Density and volume per atom across crystals of space group Cmmm that contain molybdenum

The table holds calculated density and volume per atom for 7 crystals of space group Cmmm that contain molybdenum. All runs used PBE in GPAW.

```
crystal  density (g/cm³)  volume per atom (Å³)
VMo                 8.35                 14.61
MoTe2O9             4.63                 14.79
W2MoO9              5.51                 15.26
TaMo5              11.34                 16.12
AgMo3              10.14                 16.21
NbMo                9.36                 16.75
TaMo               13.61                 16.89
```

On the whole, the volume per atom follows the density: a higher density mostly comes with a larger volume per atom. I note an exception in TaMo5 and NbMo. The density is 11.34 g/cm³ for TaMo5 and 9.36 g/cm³ for NbMo, and the volume per atom is 16.12 Å³ and 16.75 Å³, so the volume per atom of TaMo5 is smaller. Density depends on two quantities only: the mean atomic mass and the volume per atom. Dividing the first, in u, by the second, in Å³, and multiplying by 1.6605 yields g/cm³. For volume per atom, the range runs from 14.61 Å³ for VMo up to 16.89 Å³ for TaMo.